## Calculated density of states near the Fermi level and distance to the site's neighbours of point defects in crystals that contain niobium

For a first look at point defects in crystals that contain niobium, the table shows the density of states near the Fermi level and distance to the site's neighbours of 14 of them, as calculated with r2SCAN in VASP.

```
crystal    crystal structure                                             defect  DOS within 0.4 eV of the Fermi level (states/eV per atom)  mean distance to neighbours (Å)
NbW2             cubic Laves                         Sc-doped, cell of 24 atoms                                                      0.716                            3.143
NbCo6Mo                P-6m2                         Au-doped, cell of 24 atoms                                                      0.698                            2.625
ScNbSi                  Fmmm                                             25% Al                                                      0.664                            2.758
TiNbAl5Cu             P4/mmm                         Ta-doped, cell of 32 atoms                                                      0.638                            2.829
Nb2AlC                  R-3m                          P-doped, cell of 28 atoms                                                      0.584                            2.353
Nb3V2CN4                Amm2                                              25% B                                                      0.512                            2.356
Nb2VCN2                P-6m2                         Bi-doped, cell of 24 atoms                                                      0.455                            2.371
Ta2NbC3                P-6m2                          B-doped, cell of 36 atoms                                                      0.398                            2.202
NbWC2                  P-6m2                          P-doped, cell of 32 atoms                                                      0.354                            2.404
NbN                NiAs type                         Cl-doped, cell of 36 atoms                                                      0.335                            2.427
TiTaNb2C4               P4mm                          W-doped, cell of 32 atoms                                                      0.326                            2.202
NbC                rock salt                                           6.25% Cl                                                      0.312                            2.537
Nb2PC               P6_3/mmc                         Sc-doped, cell of 32 atoms                                                      0.297                            2.270
Hf2Nb2CN3                 Pm  16.7% O, −0.75% biaxial strain in the (001) plane                                                      0.246                            2.334
```

The density of states near the Fermi level runs from 0.246 states/eV per atom for Hf2Nb2CN3 with 16.7% O up to 0.716 states/eV per atom for Sc-doped NbW2. There is a tendency here: a higher density of states near the Fermi level usually goes along with a larger distance to the site's neighbours. The trend is not followed by P-doped Nb2AlC and NbC with 6.25% Cl. The density of states near the Fermi level of P-doped Nb2AlC is higher (0.584 states/eV per atom, against 0.312 states/eV per atom for NbC with 6.25% Cl), while the distance to the site's neighbours of P-doped Nb2AlC, at 2.353 Å, is smaller than the 2.537 Å of NbC with 6.25% Cl. We can split the table into two groups: 9 crystals that contain carbon, with a mean density of states near the Fermi level of 0.387 states/eV per atom, and the rest, with a mean of 0.610 states/eV per atom.